Results for crystals that contain cadmium: minimum direct gaps

VASP calculations at the HSE06 level provide the minimum direct gaps listed here for 19 crystals that contain cadmium. Relaxation of the structures had been done with PBEsol in advance. Unlike the other columns, the mean atomic mass comes directly from the formula.

```
crystal,minimum direct gap (eV),mean atomic mass (u)
CdHgTeS (P3m1),0.394,118.16
Cd5HgTeSe5 (P3m1),0.596,107.09
LiCdAs (half-Heusler),0.802,64.76
CdO (wurtzite),1.122,64.20
CdSnSe2 (R3m),1.367,97.27
Zn2Cd2Te2SeS (P3m1),1.655,90.23
TiCdP2 (R3m),1.658,55.56
ZnCd3Se2S2 (P3m1),1.745,78.08
MgCdTeSe (P3m1),1.788,85.82
Be2Cd3Se4S (I-4m2),2.044,70.32
ZnCd3Se2S2 (Cm),2.045,78.08
RbYCdN2 (P-4m2),2.088,62.96
Cd4SnS6 (Cc),2.235,69.16
TiCd2SnO6 (R3),3.941,48.74
Sc3Zn2Ga3CdO12 (Cm),3.943,37.10
NaCdCl3 (cubic perovskite),4.249,48.35
ZnCdW2O8 (P2),4.420,56.12
CdTiO3 (R-3),4.775,41.65
CdF2 (fluorite),5.788,50.14
```

The largest minimum direct gap in the table belongs to CdF2 (5.788 eV), the smallest to CdHgTeS (0.394 eV). Mean atomic mass and minimum direct gap tend to move in opposite directions here: a larger minimum direct gap mostly comes with a lower mean atomic mass. Not every pair follows this. For MgCdTeSe, the minimum direct gap is larger than for LiCdAs (1.788 eV against 0.802 eV), but the mean atomic mass is higher (85.82 u against 64.76 u). The minimum direct gap of Zn2Cd2Te2SeS is 1.655 eV, close to the 1.658 eV of TiCdP2, yet the mean atomic mass is 90.23 u against 55.56 u.